### Elastic constant C11, Young's modulus and volume per atom of crystals of space group P4/mmm

I calculated the elastic constant C11, Young's modulus and volume per atom of 13 crystals of space group P4/mmm with PET-OMAD-S in UPET, and the table below lists the results.

| crystal | C11 (GPa) | Young's modulus (GPa) | volume per atom (Å³) |
|---|---|---|---|
| RbLiH2 | 31.06 | 29 | 18.91 |
| Cs2CdSnCl6 | 58.25 | 33 | 30.82 |
| Cs2CuAsBr6 | 60.16 | 40 | 29.73 |
| Al7Sn | 92.41 | 55 | 17.51 |
| Pb4Te2SeS | 125.72 | 57 | 30.55 |
| GaInS2 | 95.55 | 60 | 19.93 |
| Li2PbAsN | 98.67 | 71 | 15.99 |
| Ti2GaCu | 141.21 | 115 | 14.44 |
| Al3Cu2Ir | 170.70 | 136 | 13.06 |
| TiAlC2 | 403.06 | 225 | 9.83 |
| NiRu | 410.56 | 329 | 11.93 |
| ZrSiCN | 566.40 | 334 | 11.00 |
| ScGaN2 | 461.99 | 368 | 10.44 |

I see a tendency for the Young's modulus to be lower where the volume per atom is larger. Compare Pb4Te2SeS and RbLiH2. The volume per atom of Pb4Te2SeS is larger (30.55 Å³ against 18.91 Å³), and still its Young's modulus is higher (57 GPa against 29 GPa).